**Table of density, lattice parameter c and volume per atom for crystals of space group Pmn2_1**

For 6 crystals of space group Pmn2_1, we calculated the density, lattice parameter c and volume per atom with PBEsol+D3(BJ) in GPAW, and the results are collected below.

| crystal | density (g/cm³) | c (Å) | volume per atom (Å³) |
|---|---|---|---|
| AlHO2 | 3.58 | 4.6935 | 6.950 |
| SnGeSiC | 5.40 | 5.2344 | 17.803 |
| Al2AsP | 3.14 | 5.5244 | 21.164 |
| Ga2AsP | 4.80 | 5.5350 | 21.216 |
| Ga2SbAs | 5.60 | 5.8091 | 24.901 |
| In2AsP | 5.39 | 5.9001 | 25.848 |

- In2AsP has the largest lattice parameter c in the table, at 5.9001 Å, while AlHO2 has the smallest lattice parameter c, at 4.6935 Å.
- Sorting the crystals by volume per atom gives exactly the same order as sorting them by lattice parameter c, with no exceptions.
- Averaged over the 3 entries that contain phosphorus, the lattice parameter c comes to 5.6532 Å, against 5.2457 Å for the remaining crystals.